I computed maximum atomic spin moment and gap between filled and empty levels for 8 point defects in crystals that contain fluorine with PW91, using GPAW. The results are in the table. Structural relaxation was done separately, with PBEsol.

```
crystal,crystal structure,defect,max. spin moment of an atom (μB),gap between filled and empty levels (eV)
Mg3FeF8,Cmmm,"F vacancy (site 1 of 3), cell of 23 atoms",3.5,0.1
Li3MnO2F2,Cmmm,"Pt-doped, cell of 32 atoms",3.4,0.4
FeOF,Pmn2_1,"Fe vacancy, cell of 23 atoms",3.3,0.0
PH4F,P6_3mc,"Se-doped, cell of 36 atoms",0.4,0.0
Ba3CdF8,Pm,"Ba vacancy (site 1 of 3), cell of 23 atoms",0.3,0.0
BaIF,P4/nmm,25% O,0.3,0.0
NaInF4,R-3m,"Cd-doped, cell of 24 atoms",0.2,0.2
Sr3CaHF7,Amm2,"F vacancy (site 4 of 5), cell of 23 atoms",0.0,0.6
```

In this table the maximum atomic spin moment does not follow the gap between filled and empty levels in any clear way. The F vacancy in Mg3FeF8 has the largest maximum atomic spin moment in the table, 3.5 μB. The F vacancy in Sr3CaHF7 has the smallest, 0.0 μB.